The table lists the effective hole mass, volume per atom and density of 11 crystals that contain barium, calculated with r2SCAN in the unnamed plane-wave code.

```
crystal,hole mass (mₑ),volume per atom (Å³),density (g/cm³)
BaSr3Sb2O (I4mm),0.298,32.104,4.875
BaZrAg2Te4 (Cmm2),0.583,35.233,5.624
Ba3SeS2 (P-3m1),0.621,34.300,4.479
BaSnS3 (P6_3/mmc),0.641,26.146,4.474
BaHfS3 (P6_3/mmc),0.980,25.486,5.369
BaHfAl2O6 (R32),1.064,10.812,7.153
Ba3Hf2SnO9 (P4/mmm),1.354,14.421,7.920
Ba3Lu2O6 (I4/mmm),1.551,17.983,7.202
Ba4ZrHf2PbO12 (I4/mmm),1.836,14.910,7.777
Ba3HfSn2O9 (P4/mmm),1.880,14.264,7.543
Ba3SrMo4O16 (P1),3.323,16.222,4.860
```

- The effective hole mass ranges from 0.298 mₑ for BaSr3Sb2O to 3.323 mₑ for Ba3SrMo4O16.
- Crystals with a larger volume per atom tend to have a smaller effective hole mass.
- One deviation is found for Ba3SrMo4O16 and BaHfAl2O6. The volume per atom is 16.222 Å³ for Ba3SrMo4O16 and 10.812 Å³ for BaHfAl2O6, while the effective hole mass is 3.323 mₑ and 1.064 mₑ, so the effective hole mass of Ba3SrMo4O16 is larger despite its larger volume per atom.

Calculations like these leave open whether all of the crystals can be made, and some of them exist only on paper.